For this part of the report, 13 crystals that contain yttrium were calculated with HSE06 in the unnamed plane-wave code, and their density of states near the Fermi level and volume per atom are given in the table.

| crystal | structure | DOS within 0.2 eV of the Fermi level (states/eV per atom) | volume per atom (Å³) |
|---|---|---|---|
| YTaN2 | P6_3/mmc | 0.02 | 11.920 |
| Y3Mg2In | P-3m1 | 0.64 | 27.004 |
| Y2TaAs3O | Immm | 0.07 | 21.144 |
| BaYFe2O5 | P4/mmm | 0.06 | 12.794 |
| Y3Mg2Al | P-3m1 | 0.69 | 25.936 |
| YHfN2 | R-3m | 0.18 | 12.796 |
| YTe | WC type | 1.17 | 29.265 |
| Y3N2 | R-3m | 0.43 | 18.352 |
| Y2TaP3O | Immm | 0.04 | 19.676 |
| YInCu2 | Heusler | 0.27 | 18.305 |
| CaYFe2O5 | P4/mmm | 0.02 | 12.147 |
| SrYFe2O5 | P4/mmm | 0.04 | 12.390 |
| Y3ScO | Pm-3m | 1.13 | 23.299 |

Going down the group in the series CaYFe2O5 0.02 states/eV per atom, SrYFe2O5 0.04 states/eV per atom, BaYFe2O5 0.06 states/eV per atom, the density of states near the Fermi level rose each time. When the crystals were compared, those with a higher density of states near the Fermi level mostly also had a larger volume per atom. YHfN2 and Y2TaP3O went against this. With 0.18 states/eV per atom, YHfN2 had a higher density of states near the Fermi level than Y2TaP3O, which had 0.04 states/eV per atom. Even so, the volume per atom of YHfN2, 12.796 Å³, was smaller than that of Y2TaP3O, 19.676 Å³. Splitting the table into the 3 crystals that contain iron and the rest gave a mean density of states near the Fermi level of 0.04 states/eV per atom for the first group and 0.46 states/eV per atom for the second.